# Table of density of states near the Fermi level, outward shift of the neighbours and maximum shift of a host atom for point defects in crystals that contain gold

Calculated density of states near the Fermi level, outward shift of the neighbours and maximum shift of a host atom of 9 point defects in crystals that contain gold (PBE, VASP 6.6.1).

```
crystal     crystal structure                                                                          defect  DOS within 0.4 eV of the Fermi level (states/eV per atom)  mean outward shift of neighbours (Å)  max. shift of a host atom (Å)
La2Au3Sb                 Pmm2             Sb vacancy, +1% biaxial strain in the (001) plane, cell of 23 atoms                                                      0.614                                −0.240                            0.3
AlAu2                  I4/mmm                                                    Al vacancy, cell of 26 atoms                                                      0.290                                −0.061                            0.1
CuAu7                    C2/m                                      Au vacancy (site 3 of 4), cell of 23 atoms                                                      0.294                                −0.043                            0.1
CoAuSi4                  C2/m  Si-on-Au antisite, −0.8% biaxial strain in the (10-10) plane, cell of 24 atoms                                                      0.330                                −0.042                            0.1
InAu2BiSb2                R3m                                      Au vacancy (8-fold site), cell of 23 atoms                                                      0.455                                −0.177                            0.5
Au4PbBi                 F-43m                                                    Pb vacancy, cell of 23 atoms                                                      0.379                                −0.063                            0.2
LaAu2Si2               I4/mmm                                             Si-on-Au antisite, cell of 25 atoms                                                      0.304                                −0.007                            0.0
CuAuSn2                    R3                                      Cu vacancy (site 1 of 3), cell of 23 atoms                                                      0.381                                −0.056                            0.1
NaAu2             cubic Laves                                             Na-on-Au antisite, cell of 24 atoms                                                      0.255                                 0.018                            0.1
```

Where the density of states near the Fermi level is higher, the outward shift of the neighbours is mostly smaller. Compared with the Al vacancy in AlAu2, the Si-on-Au antisite in CoAuSi4 has the higher density of states near the Fermi level (0.330 states/eV per atom against 0.290 states/eV per atom), yet its outward shift of the neighbours of −0.042 Å is larger than the −0.061 Å of the Al vacancy in AlAu2. The density of states near the Fermi level ranges from 0.255 states/eV per atom for the Na-on-Au antisite in NaAu2 to 0.614 states/eV per atom for the Sb vacancy in La2Au3Sb.